### Nitrogen vacancies in crystals that contain nitrogen, outward shift of the neighbours and maximum shift of a host atom

Here are outward shift of the neighbours and maximum shift of a host atom for 11 nitrogen vacancies in crystals that contain nitrogen. All values come from PBEsol calculations run in GPAW.

| crystal | crystal structure | defect | mean outward shift of neighbours (Å) | max. shift of a host atom (Å) |
|---|---|---|---|---|
| WN | WC type | N vacancy, +1% biaxial strain in the (0001) plane, cell of 35 atoms | -0.03 | 0.061 |
| Ti2SnCN2 | P3m1 | N vacancy (next to 6 Ti), cell of 23 atoms | 0.08 | 0.093 |
| Ca2IN | R-3m | N vacancy, cell of 27 atoms | 0.18 | 0.181 |
| Ge3Sn3N8 | P-6 | N vacancy (next to 2 Ge and 1 Sn), cell of 27 atoms | -0.15 | 0.460 |
| Ge3N4 | P31c | N vacancy (site 4 of 4), cell of 27 atoms | -0.10 | 0.098 |
| MgGeN2 | R-3m | N vacancy, cell of 27 atoms | 0.02 | 0.053 |
| ScCu2IN2 | P-6m2 | N vacancy, cell of 23 atoms | 0.35 | 0.478 |
| InN | zinc blende | N vacancy, cell of 31 atoms | -0.05 | 0.048 |
| HfN | rock salt | N vacancy, cell of 31 atoms | 0.00 | 0.022 |
| Si3Ge3N8 | R-3m | N vacancy (next to 1 Ge and 3 Si), cell of 27 atoms | 0.01 | 0.130 |
| B2PN | P3m1 | N vacancy, cell of 35 atoms | -0.39 | 1.732 |

In this table, outward shift of the neighbours and maximum shift of a host atom don't show any clear relation. The N vacancy in ScCu2IN2 comes out with the largest outward shift of the neighbours, 0.35 Å. The smallest outward shift of the neighbours belongs to the N vacancy in B2PN, at -0.39 Å.